**Calculated mean nearest-neighbour distance, work function and surface energy of films with (001) faces**

The table lists the mean nearest-neighbour distance, work function and surface energy of 9 films with (001) faces, calculated with PBE in SIESTA.

```
crystal       crystal structure    film  mean nearest-neighbour distance (Å)  work function (eV)  surface energy (J/m²)
Na(001)                   Pm-3n  10.8 Å                                3.375                 1.8                    0.3
Sr2AuC(001)                Cmcm  12.5 Å                                2.745                 2.2                    0.6
NiSi(001)                 P2_13   6.7 Å                                2.331                 4.5                    1.1
Al(001)                     fcc   4.0 Å                                2.861                 4.1                    1.1
Zr2TiN3(001)             I4/mmm  13.5 Å                                2.180                 2.0                    1.2
In3Ru(001)             P4_2/mnm   7.2 Å                                2.733                 3.9                    1.3
Cu(001)                     fcc   7.1 Å                                2.540                 4.4                    1.8
CoCu2(001)               I4/mmm  22.0 Å                                2.494                 4.5                    1.8
VPt2(001)                  Immm   4.2 Å                                2.735                 5.2                    2.5
```

In most cases, the crystals with the larger work function also have the higher surface energy. Exceptions exist. For NiSi(001), the work function is 4.5 eV and the surface energy 1.1 J/m², for In3Ru(001) they are 3.9 eV and 1.3 J/m², so the work function of NiSi(001) is larger while its surface energy is lower. The surface energy ranges from 0.3 J/m² for Na(001) to 2.5 J/m² for VPt2(001).